Mean nearest-neighbour distance and density of crystals of two elements

The table below holds mean nearest-neighbour distance and density for 15 crystals of two elements. All values were calculated with SevenNet-0 using SevenNet.

```
crystal              mean nearest-neighbour distance (Å)  density (g/cm³)
RbC8 (Fddd)                                       1.6346              2.4
AlF3 (ReO3 type)                                  1.8171              2.9
Na2O (Pn-3m)                                      2.1615              1.7
Hf4N3 (I4/mmm)                                    2.2452             13.5
V3Ir (Pm-3n)                                      2.4635             10.5
TaGe (P6_3/mmc)                                   2.5818              9.3
HfS (NiAs type)                                   2.6072             10.3
TiCu3 (Cu3Au type)                                2.6142              7.8
V2Ga5 (P4/mbm)                                    2.6649              6.9
Zr5Ge3 (P6_3/mcm)                                 2.7868              6.9
HgTe (zinc blende)                                2.8861              7.4
MnHg (CsCl type)                                  2.8877             11.4
RbF (CsCl type)                                   2.9965              4.2
In2Ag (I4/mmm)                                    3.0499              8.1
SrAl2 (cubic Laves)                               3.0986              3.3
```

Range of mean nearest-neighbour distance: from 1.6346 Å for RbC8 to 3.0986 Å for SrAl2. No clear relation between mean nearest-neighbour distance and density in this table. Mean nearest-neighbour distance is almost the same for In2Ag and SrAl2, 3.0499 Å and 3.0986 Å. Density differs clearly: 8.1 g/cm³ and 3.3 g/cm³.